Young's modulus and Poisson's ratio of crystals of space group Cm

For 15 crystals of space group Cm I computed Young's modulus and Poisson's ratio at the MACE-MPA-0+D3(BJ) level in MACE. The table gives the values. I derived the mean atomic mass from each formula. It is not a calculated result.

```
crystal	mean atomic mass (u)	Young's modulus (GPa)	Poisson's ratio
Sb4AsTe4Br	115.2	35.09	0.3235
Si7SnC8	25.7	349.60	0.2234
ScAl2InS6	40.6	67.04	0.3174
Ga4Se3S	68.5	51.54	0.2655
InSb3Te4Se2	114.8	36.39	0.3160
Sn6Se11S	89.6	41.27	0.2595
ZnSn5O6	62.9	44.70	0.3381
In8Se5S3	88.1	42.71	0.2766
W3Se2S4	93.1	101.48	0.2207
Na4TiZn2SnSe6S2	58.0	28.12	0.3580
NbReWS6	72.8	77.77	0.2773
Ga4TeSe2S	74.6	48.63	0.2495
Ga8Se7S	71.4	52.28	0.2603
HgCdTe2	142.1	32.02	0.3623
Mo4SeS7	57.3	111.43	0.2734
```

The highest Poisson's ratio in the table belongs to HgCdTe2 (0.3623), the lowest to W3Se2S4 (0.2207). As a rule, the Young's modulus is lower where the Poisson's ratio is higher, though not in every case. This does not hold for ScAl2InS6 and Sn6Se11S. Although ScAl2InS6 has the higher Poisson's ratio (0.3174 against 0.2595), its Young's modulus of 67.04 GPa is higher than that of Sn6Se11S, 41.27 GPa. The Poisson's ratio hardly separates Si7SnC8 from W3Se2S4 (0.2234 against 0.2207). The Young's modulus, however, does: 349.60 GPa for Si7SnC8, 101.48 GPa for W3Se2S4.